We calculated the change in volume per atom, substitution energy and distance to the site's neighbours of 13 nitrogen-doped crystals with r2SCAN in VASP 6.6.1, and the table collects the results.

| crystal | crystal structure | defect | change in volume (%) | substitution energy (eV) | mean distance to neighbours (Å) |
|---|---|---|---|---|---|
| HfO2 | P4_2/nmc | N-doped, cell of 24 atoms | 0.827 | 5.696 | 2.076 |
| Si2Ge2SnC | P3m1 | N-doped, cell of 24 atoms | 0.407 | −0.624 | 1.814 |
| Sr3Hf2TaO9 | P4/mmm | N-doped, cell of 30 atoms | 0.247 | 2.203 | 1.993 |
| RhO2 | P4_2/mnm | N-doped, cell of 24 atoms | 0.138 | 2.473 | 1.895 |
| Sr2TiRuO6 | P4/mmm | N-doped, cell of 40 atoms | 0.118 | 2.215 | 1.781 |
| SrNb2PbO6 | P4/mmm | N-doped, cell of 30 atoms | −0.001 | 2.030 | 2.037 |
| GeC | P3m1 | N-doped, cell of 30 atoms | −0.080 | 0.661 | 2.013 |
| Si4GeC3 | Pmm2 | N-doped, cell of 32 atoms | −0.156 | −1.216 | 2.026 |
| Cr23C6 | Fm-3m | N-doped, cell of 29 atoms | −0.224 | −0.337 | 2.080 |
| HfTiC2 | R-3m | N-doped, cell of 28 atoms | −0.473 | −2.291 | 2.249 |
| ZrNb3Si2C6 | P3m1 | N-doped, cell of 36 atoms | −0.550 | −1.075 | 2.004 |
| Zr2AlC | P6_3/mmc | N-doped, cell of 32 atoms | −0.768 | −2.067 | 2.281 |
| GaAlP2 | R3m | N-doped, cell of 28 atoms | −4.499 | −0.010 | 1.959 |

Among these crystals, N-doped HfTiC2 has the lowest substitution energy, −2.291 eV, while that of N-doped HfO2 is highest, 5.696 eV. A higher substitution energy tends to go with a larger change in volume per atom in this table. The tendency does not hold for N-doped SrNb2PbO6 and N-doped Si2Ge2SnC. Although N-doped SrNb2PbO6 has the higher substitution energy, 2.030 eV compared with −0.624 eV, its change in volume per atom of −0.001 % is smaller than the 0.407 % of N-doped Si2Ge2SnC. Averaged over the 5 crystals that contain oxygen, the substitution energy is 2.923 eV. For the remaining crystals the mean is −0.870 eV. Defect energies are given for neutral defects, with atoms exchanged with the pure elements.